# Calculated maximum zone-centre phonon frequency without LO shift and elastic constant C12 for crystals that contain niobium

In this section we look at 12 crystals that contain niobium, whose maximum zone-centre phonon frequency without LO shift and elastic constant C12 were calculated with MACE-MPA-0 in MACE 0.3.16 and are given in the table below.

```
crystal               max. phonon at Γ, no LO shift (cm⁻¹)  C12 (GPa)
NaLiNbO2 (P3m1)                                     479.34      69.16
NbSi4C5 (P3m1)                                      822.78     106.67
ZrTi2NbO8 (I-4m2)                                   874.66     114.32
HfTa2NbAl2Co6 (P3m1)                                406.51     121.60
NbAlNiRu (P4mm)                                     284.27     123.37
Nb4WSi (P4/mcc)                                     293.19     131.44
Nb15Ga (Pm-3m)                                      210.85     133.46
ScNbO4 (I4_1/a)                                     757.63     134.86
ZrNbC2 (P-3m1)                                      536.45     143.10
Hf5NbC2N4 (P-3m1)                                   571.48     177.81
HfTaNb2N4 (R-3m)                                    503.76     237.46
TaNbW2 (P4/mmm)                                     220.95     263.45
```

Within this set of crystals, the elastic constant C12 and the maximum zone-centre phonon frequency without LO shift vary without any clear connection between them. The elastic constant C12 is highest for TaNbW2, where it reaches 263.45 GPa, and lowest for NaLiNbO2, where it comes to 69.16 GPa.

These calculations do not show whether each crystal here can be made, and a few of them exist only on paper.